In this section we turn to 11 films that contain selenium, whose band gap, ionisation energy and electron affinity were calculated with PBEsol using the unnamed code and are set out in the table below.

```
crystal         crystal structure                    film  band gap (eV)  ionisation energy (eV)  electron affinity (eV)
PbSe(110)               rock salt                   8.7 Å            1.0                    4.76                   3.731
Pb3SeS2(010)                 Immm                  12.0 Å            1.0                    4.45                   3.433
SnPbSe2(110)                    –  9 Å, Sn at the surface            0.9                    4.95                   4.088
Mg2PbSe3(001)                   –  9 Å, Mg at the surface            0.3                    5.04                   4.739
Sr5TeSe4(100)                I4/m                   9.9 Å            2.0                    4.42                   2.431
Pb3Se2S(010)                 Immm                  12.1 Å            0.9                    4.45                   3.538
RuPSe(010)                 P2_1/c                   5.9 Å            0.2                    4.95                   4.720
KNaSe(110)           half-Heusler                  12.9 Å            1.8                    3.99                   2.170
ZnCdSe2(11-20)               P3m1                  12.4 Å            1.4                    5.69                   4.254
Zn3Hg2Se5(100)               Imm2                   4.1 Å            1.8                    5.58                   3.827
FeAsSe(100)                P2_1/c                  10.7 Å            0.2                    4.91                   4.721
```

The ionisation energies range from 3.99 eV for KNaSe(110) up to 5.69 eV for ZnCdSe2(11-20). Comparing the ionisation energy with the electron affinity, one finds that the two mostly rise together, a higher ionisation energy going with a larger electron affinity in most of the table. Compare Zn3Hg2Se5(100) and FeAsSe(100). Although the ionisation energy of Zn3Hg2Se5(100) is higher (5.58 eV against 4.91 eV), its electron affinity (3.827 eV) is smaller than the 4.721 eV of FeAsSe(100). Although the ionisation energy of Sr5TeSe4(100) (4.42 eV) is close to that of Pb3Se2S(010) (4.45 eV), the two are clearly apart in electron affinity, with 2.431 eV against 3.538 eV.